Mean nearest-neighbour distance, density and density of states near the Fermi level for a set of crystals that contain sulfur

For this part of the work we calculated the mean nearest-neighbour distance, density and density of states near the Fermi level of 14 crystals that contain sulfur, using PBE+D3(BJ) as implemented in VASP, and the results are collected in the table below. No calculation stands behind the mean atomic mass, which we obtained from the formula of each crystal.

\begin{tabular}{lrrrrr}
\hline
crystal & structure & mean atomic mass (u) & mean nearest-neighbour distance (Å) & density (g/cm³) & DOS within 0.2 eV of the Fermi level (states/eV per atom) \\
\hline
VNiS4 & P-6m2 & 39.6 & 2.29 & 4.07 & 0.596 \\
RuS2 & CdI2 type & 55.1 & 2.36 & 5.67 & 1.180 \\
VWS4 & R3m & 60.5 & 2.37 & 5.99 & 0.340 \\
TiSeS & R3m & 53.0 & 2.47 & 4.46 & 0.303 \\
NbWSe2S2 & Pm & 83.1 & 2.47 & 7.22 & 0.404 \\
Nb2SeS3 & R3m & 60.2 & 2.48 & 5.24 & 0.877 \\
TiTaSe2S2 & P3m1 & 75.1 & 2.49 & 6.27 & 0.520 \\
TiReSe3S & P3m1 & 83.8 & 2.49 & 7.08 & 0.633 \\
TaWSe2S2 & P3m1 & 97.8 & 2.49 & 8.41 & 0.429 \\
ScNbS4 & P-6m2 & 44.4 & 2.50 & 3.82 & 0.619 \\
GaCuSb2S5 & P3m1 & 59.7 & 2.55 & 5.01 & 0.182 \\
NbSn2SeS5 & P3m1 & 63.3 & 2.56 & 4.88 & 0.284 \\
Ta2TeSe2S & P3m1 & 113.3 & 2.59 & 8.76 & 0.800 \\
WSnSe2S2 & P-6m2 & 87.4 & 2.61 & 7.00 & 0.295 \\
\hline
\end{tabular}

The density ranges from 3.82 g/cm³ for ScNbS4 up to 8.76 g/cm³ for Ta2TeSe2S. There is a general tendency for the mean atomic mass to be higher where the density is higher, even if not every crystal follows it.

Against this trend, RuS2 combines a higher density than NbSn2SeS5 (5.67 g/cm³ versus 4.88 g/cm³) with a mean atomic mass that is lower (55.1 u versus 63.3 u). The lower density of NbSn2SeS5 compared with RuS2 comes despite its heavier atoms. The explanation lies in the volume per atom, which is 21.56 Å³ for NbSn2SeS5 and 16.12 Å³ for RuS2, and because density is mass over volume per atom, the extra room outweighs the extra mass. For the rest of the table the mean density is 5.49 g/cm³, whereas for the 3 crystals that contain tantalum it is 7.81 g/cm³.